Mean nearest-neighbour distance, interlayer binding energy and layer spacing of sheets that contain germanium

Using CP2K with LDA, mean nearest-neighbour distance, interlayer binding energy and layer spacing were calculated for 7 sheets that contain germanium. The table gives the results.

| crystal | form | mean nearest-neighbour distance (Å) | binding energy of the two layers (J/m²) | layer spacing (Å) |
|---|---|---|---|---|
| ScGe2SbSe5 | parallel, Se over a deeper Se | 2.71 | 0.219 | 15.7205 |
| GeSb2Se4 | turned 180°, Se over Sb | 2.75 | 0.272 | 12.8714 |
| Al2GeI2 | turned 180°, I over I | 2.72 | 0.076 | 10.5132 |
| Sc2GeTe2Se2 | turned 180°, Se over Te | 2.68 | 0.126 | 14.1316 |
| GeIBr | turned 180°, I over Ge | 2.85 | 0.148 | 6.4065 |
| GeBi2Te4 | parallel, Te over Te | 2.99 | 0.111 | 14.9053 |
| GeSb2S4 | turned 180°, S over Sb | 2.63 | 0.290 | 12.3009 |

At 15.7205 Å, the layer spacing of ScGe2SbSe5 is the largest in the set, while GeIBr sits at the bottom with 6.4065 Å. The layer spacing and the mean nearest-neighbour distance do not follow each other in any clear way here. Mean layer spacing: 14.2412 Å for the 3 crystals that contain selenium, 11.0315 Å for all others.